Exercise: comparing volume per atom, density of states near the Fermi level and density across crystals that contain molybdenum

Here are 8 crystals that contain molybdenum together with their volume per atom, density of states near the Fermi level and density. These values are calculated, not measured: the method is PBE, and the program is the unnamed code. The mean atomic mass needs no calculation of the electronic structure. The formula is enough to give it.

| crystal | volume per atom (Å³) | DOS within 0.2 eV of the Fermi level (states/eV per atom) | density (g/cm³) | mean atomic mass (u) |
|---|---|---|---|---|
| K2RuMoO6 (P4/mmm) | 12.15 | 0.35 | 5.073 | 37 |
| TaMoN (P4/nmm) | 12.49 | 0.26 | 12.896 | 97 |
| TaCo3Ru3Mo (Pm) | 13.21 | 0.92 | 11.897 | 95 |
| CoMo2S4 (C2/m) | 15.23 | 0.51 | 5.902 | 54 |
| TiRe2Mo (Heusler) | 15.25 | 0.40 | 14.054 | 129 |
| ZrWMo2Si4 (Pmm2) | 15.71 | 0.47 | 7.654 | 72 |
| WMo (Imma) | 15.96 | 0.53 | 14.559 | 140 |
| TiNbMo2 (C2/m) | 16.40 | 1.13 | 8.422 | 83 |

Comparing the columns, crystals with a higher density of states near the Fermi level mostly have a larger volume per atom as well. Compare TaCo3Ru3Mo and ZrWMo2Si4. TaCo3Ru3Mo has the higher density of states near the Fermi level, 0.92 states/eV per atom against 0.47 states/eV per atom. But its volume per atom, 13.21 Å³, is smaller than the 15.71 Å³ of ZrWMo2Si4. Reading down the density of states near the Fermi level column, TiNbMo2 has the highest value at 1.13 states/eV per atom, and TaMoN has the lowest at 0.26 states/eV per atom.